Point defects in crystals that contain silver: defect formation energy, maximum shift of a host atom and outward shift of the neighbours

We calculated the defect formation energy, maximum shift of a host atom and outward shift of the neighbours of 15 point defects in crystals that contain silver. The method was SevenNet-l3i5, and the program was SevenNet.

```
crystal,crystal structure,defect,defect formation energy (eV),max. shift of a host atom (Å),mean outward shift of neighbours (Å)
TiTaAl3Ag,Amm2,"Ti-on-Ta antisite, cell of 36 atoms",-0.871,0.056,-0.01
InAg6Sn,P4/mmm,"Ag vacancy (site 1 of 2), cell of 31 atoms",0.349,0.076,-0.04
ZnAg3,Cmmm,"Ag vacancy (next to 10 Ag and 2 Zn), cell of 31 atoms",0.573,0.079,-0.05
NaAgTe,P4/nmm,"Na vacancy, cell of 23 atoms",1.549,0.079,-0.03
Al2CoAg,P4/mmm,"Co vacancy, cell of 31 atoms",1.155,0.101,-0.04
InAgSe2,I-42d,"Ag vacancy, cell of 31 atoms",0.654,0.174,-0.16
BaAg2SnSe4,I222,"Ag-on-Sn antisite, cell of 32 atoms",2.063,0.219,0.06
Ta2Al5Ag,P4/mmm,"Ag vacancy, cell of 31 atoms",0.381,0.300,-0.09
Ag2O,CdI2 type,"Ag vacancy, cell of 26 atoms",1.383,0.302,0.18
AlAgO2,R-3m,"O vacancy, cell of 27 atoms",3.970,0.308,0.06
AgSnSe2,R-3m,"Sn vacancy, cell of 27 atoms",0.804,0.317,0.29
Ag5Pb2O6,P-31m,"O vacancy, cell of 25 atoms",1.449,0.352,-0.18
Li2Al3AgO6,C2/m,"Li-on-Al antisite (site 1 of 2), cell of 36 atoms",4.273,0.402,0.16
LaAgO2,R-3m,"O vacancy, cell of 27 atoms",3.952,0.446,-0.45
InAgO2,R-3m,"O vacancy, cell of 27 atoms",3.180,0.673,-0.19
```

Crystals with a higher defect formation energy tend to have a larger maximum shift of a host atom. The trend is not strict. The Na vacancy in NaAgTe and the Ag vacancy in Ta2Al5Ag run against this trend. The Na vacancy in NaAgTe has the higher defect formation energy (1.549 eV against 0.381 eV). Yet its maximum shift of a host atom is smaller, at 0.079 Å against 0.300 Å. Of the crystals listed, 6 contain oxygen. These have a mean maximum shift of a host atom of 0.414 Å, compared with 0.156 Å for the remainder. The maximum shift of a host atom of the O vacancy in InAgO2 is the largest in this set, at 0.673 Å. At the other end, the Ti-on-Ta antisite in TiTaAl3Ag has a maximum shift of a host atom of 0.056 Å.